Here we compare 8 films with (010) faces by their ionisation energy, minimum direct gap, electron affinity and mean nearest-neighbour distance. The values are not measured but calculated, with PBE in VASP.

\begin{tabular}{lrrrrrr}
\hline
crystal & crystal structure & film & ionisation energy (eV) & minimum direct gap (eV) & electron affinity (eV) & mean nearest-neighbour distance (Å) \\
\hline
AgBiS(010) & Pnma & 4.4 Å & 5.0 & 0.61 & 4.6 & 2.4569 \\
AlGa2Sb2As(010) & – & 9 Å, As at the surface & 4.7 & 0.77 & 3.9 & 2.5803 \\
InSbTe3(010) & Cc & 8.2 Å & 5.3 & 0.98 & 4.4 & 2.8006 \\
BeCd2Se2S(010) & Imm2 & 12.3 Å & 5.4 & 1.36 & 4.1 & 2.3521 \\
Zn3HgS4(010) & Cm & 5.9 Å & 6.1 & 2.08 & 4.0 & 2.3260 \\
La4S5O(010) & Cm & 4.3 Å & 5.2 & 2.52 & 2.8 & 2.5737 \\
LaLuO3(010) & P2\_1/m & 7.5 Å & 4.3 & 3.12 & 1.4 & 2.1796 \\
LaBO3(010) & P2\_1/m & 5.1 Å & 6.5 & 3.63 & 2.9 & 1.5667 \\
\hline
\end{tabular}

There is a tendency for electron affinity and minimum direct gap to run in opposite directions: a larger electron affinity generally comes with a smaller minimum direct gap. Compare BeCd2Se2S(010) with AlGa2Sb2As(010). The electron affinity of BeCd2Se2S(010) is 4.1 eV, that of AlGa2Sb2As(010) 3.9 eV, and yet the minimum direct gap of BeCd2Se2S(010) (1.36 eV) is larger than that of AlGa2Sb2As(010) (0.77 eV).